**Point defects in crystals that contain nitrogen: maximum atomic spin moment and density of states near the Fermi level**

We calculated the maximum atomic spin moment and density of states near the Fermi level of 6 point defects in crystals that contain nitrogen with LDA, using SIESTA, and collect the values below. Before these calculations, all structures were relaxed with a different method, PBE.

```
crystal    crystal structure                                      defect  max. spin moment of an atom (μB)  DOS within 0.4 eV of the Fermi level (states/eV per atom)
ZrHfCrN3                P3m1            H interstitial, cell of 25 atoms                               1.9                                                        0.3
ScV4N5                P4/mmm                 V vacancy, cell of 29 atoms                               0.0                                                        0.6
ZrTiVN3                 P3m1          Zr-on-V antisite, cell of 24 atoms                               0.0                                                        0.5
Ta2NbVN4                  Cm  Ta vacancy (site 1 of 2), cell of 23 atoms                               0.7                                                        0.3
Zr2HfCrN4                R3m                  Co-doped, cell of 32 atoms                               2.1                                                        0.3
Zr3VN4                 Pm-3m                  Pb-doped, cell of 32 atoms                               1.6                                                        0.4
```

Crystals with a larger maximum atomic spin moment mostly have a lower density of states near the Fermi level. Compare Pb-doped Zr3VN4 and the Ta vacancy in Ta2NbVN4: the maximum atomic spin moment is 1.6 μB for Pb-doped Zr3VN4 and 0.7 μB for the Ta vacancy in Ta2NbVN4, while the density of states near the Fermi level is 0.4 states/eV per atom and 0.3 states/eV per atom. Against the tendency, the density of states near the Fermi level of Pb-doped Zr3VN4 is higher.